**Summary of calculated volume per atom and density in crystals of space group I4/mmm**

For 10 crystals of space group I4/mmm, the table gives the volume per atom and density. These are calculated values, obtained with r2SCAN in VASP.

```
crystal,volume per atom (Å³),density (g/cm³)
Ir,14.30,22.32
Ga3Se,20.30,5.89
Co,10.74,9.11
Ba,65.45,3.48
NaI,33.90,3.67
Au,17.66,18.52
Ta3N,15.30,15.11
Yb2F,22.56,8.96
Li2Rh,12.86,5.03
Ba2H,36.58,4.17
```

The volume per atom is largest for Ba, with 65.45 Å³, and smallest for Co, with 10.74 Å³. Crystals with a higher density mostly have a smaller volume per atom, though the trend is not strict. The trend does not hold for Au and Li2Rh. With 18.52 g/cm³ against 5.03 g/cm³, Au has the higher density, and still its volume per atom, at 17.66 Å³, is larger than that of Li2Rh, at 12.86 Å³. Why is Au denser than Li2Rh when its volume per atom is larger? Its atoms are heavier on average, 197.0 u against 38.9 u, and that explains it.